Computed minimum direct gap, ionisation energy and electron affinity for a set of films that contain germanium

Using LDA calculations run in GPAW 26.7.0, the minimum direct gap, ionisation energy and electron affinity were determined for 17 films that contain germanium. The results are shown below. All structures entering these calculations had previously been relaxed with PBEsol.

| crystal | crystal structure | film | minimum direct gap (eV) | ionisation energy (eV) | electron affinity (eV) |
|---|---|---|---|---|---|
| Si5Ge(010) | Imm2 | 11.6 Å, H-capped | 0.845 | 4.69 | 3.84 |
| Si3Ge(11-20) | R3m | 11.6 Å, H-capped | 0.831 | 4.67 | 3.84 |
| Si2GeN4(010) | P2_1/m | 4.5 Å | 0.721 | 6.05 | 5.40 |
| BeGeAsP(11-20) | R3m | 7.5 Å | 0.722 | 5.18 | 4.90 |
| TiGe2O6(001) | C2 | 11.6 Å | 3.524 | 8.62 | 5.13 |
| GeSnO4(010) | Cmmm | 9.8 Å | 0.929 | 7.49 | 6.60 |
| SiGeN2O(010) | Cc | 8.5 Å | 2.462 | 6.69 | 4.27 |
| GeO2(0001) | P3_121 | 9.5 Å | 3.566 | 8.54 | 5.07 |
| Ge2SnTe2Se(010) | Cm | 10.4 Å | 0.639 | 4.70 | 4.23 |
| Ge2N2O(010) | Cmc2_1 | 8.7 Å | 1.823 | 6.75 | 4.92 |
| Ge3Sn(11-20) | P3m1 | 8.3 Å, H-capped | 1.169 | 4.63 | 3.50 |
| Ge2SnPb3Te6(110) | – | 10 Å, Ge at the surface | 0.441 | 4.80 | 4.42 |
| SiGe(110) | zinc blende | 11.8 Å, H-capped | 0.997 | 4.48 | 3.48 |
| Ge3N4(0001) | P6_3/m | 7.7 Å | 0.808 | 6.23 | 5.42 |
| GeTe(11-20) | R3m | 8.3 Å | 0.756 | 4.72 | 4.10 |
| Cd3Hg2Ge5N10(11-20) | – | 8 Å, Hg at the surface | 0.447 | 5.70 | 5.37 |
| CdGeP2(11-20) | R3m | 4.0 Å | 1.272 | 5.70 | 4.50 |

In these crystals, a higher ionisation energy generally goes along with a larger electron affinity. The trend does not hold for every pair. For GeO2(0001) the ionisation energy is 8.54 eV, higher than the 6.23 eV of Ge3N4(0001), but the electron affinity of GeO2(0001) is 5.07 eV, which is smaller than the 5.42 eV found for Ge3N4(0001).

At 8.62 eV, the ionisation energy of TiGe2O6(001) is highest among these crystals, and at 4.48 eV, that of SiGe(110) is lowest. Taking the 5 crystals that contain oxygen as one group, their mean ionisation energy comes to 7.62 eV, against 5.13 eV for all other crystals in the table.